### Films that contain platinum and their work function, surface energy and density of states near the Fermi level

For 7 films that contain platinum, we calculated the work function, surface energy and density of states near the Fermi level with r2SCAN, running the unnamed code. Here is what came out.

```
crystal            crystal structure   film  work function (eV)  surface energy (J/m²)  DOS within 0.2 eV of the Fermi level (states/eV per atom)
Al2NiPt(100)                  I4/mmm  8.3 Å               4.795                   1.44                                                       0.33
Cu4Pt(001)                      Immm  6.5 Å               4.452                   1.96                                                       0.42
Li2Ga4PtRh(10-10)               R-3m  6.3 Å               4.164                   1.15                                                       0.43
MgNbPt2(110)                  P4/mmm  6.1 Å               4.399                   1.98                                                       0.53
InPt3(311)                Cu3Au type  4.8 Å               4.849                   1.69                                                       0.96
V8Pt(101)                     I4/mmm  5.7 Å               3.833                   2.90                                                       1.28
Pt3Ru2(10-11)                   R-3m  4.7 Å               5.215                   2.35                                                       1.46
```

The density of states near the Fermi level is highest for Pt3Ru2(10-11) and lowest for Al2NiPt(100), with values of 1.46 states/eV per atom and 0.33 states/eV per atom. On the whole, the density of states near the Fermi level follows the surface energy upward, although some crystals may not fit the trend. Al2NiPt(100) and Li2Ga4PtRh(10-10) go against this. The surface energy of Al2NiPt(100) is higher (1.44 J/m² versus 1.15 J/m²), but its density of states near the Fermi level, 0.33 states/eV per atom, is lower than the 0.43 states/eV per atom of Li2Ga4PtRh(10-10).